Calculated densities of states near the Fermi level of crystals of space group Pmm2

For 16 crystals of space group Pmm2, the densities of states near the Fermi level below were calculated with SCAN in VASP 6.6.1. A separate method, PBEsol, was used to relax the structures first. The mean atomic mass follows directly from the formula and is not a calculated value.

```
crystal     mean atomic mass (u)  DOS within 0.2 eV of the Fermi level (states/eV per atom)
In2Cd3Pt3                 144.01                                                      0.323
Au3Pd3Sn2                 143.45                                                      0.373
GaIn3Bi3As                139.51                                                      0.109
Ag3Sb                     111.34                                                      0.268
Ag3Pd3Sn2                 110.04                                                      0.355
Cu3Pd3Sn2                  93.41                                                      0.332
TaNb2WC4                   74.83                                                      0.588
GaIn3SbN3                  72.25                                                      0.126
AlInSbN                    69.39                                                      0.271
Si3Ge3PbC                  65.17                                                      0.011
Nb2RuWC4                   64.85                                                      0.369
AlCu6Ge                    60.11                                                      0.267
GaBSbP                     58.32                                                      0.298
In2B2AsP3                  52.39                                                      0.040
AlGaAsN                    46.41                                                      0.125
ZrTi3Si4                   43.40                                                      0.428
```

Of these, TaNb2WC4 has the highest density of states near the Fermi level (0.588 states/eV per atom) and Si3Ge3PbC the lowest density of states near the Fermi level (0.011 states/eV per atom). The density of states near the Fermi level gives no clear guide to the mean atomic mass here. Ag3Sb and AlInSbN have nearly the same density of states near the Fermi level (0.268 states/eV per atom and 0.271 states/eV per atom), but their mean atomic mass differs clearly: 111.34 u against 69.39 u. The density of states near the Fermi level grows at every step along Cu3Pd3Sn2 0.332 states/eV per atom, Ag3Pd3Sn2 0.355 states/eV per atom, Au3Pd3Sn2 0.373 states/eV per atom, where one element moves down its group.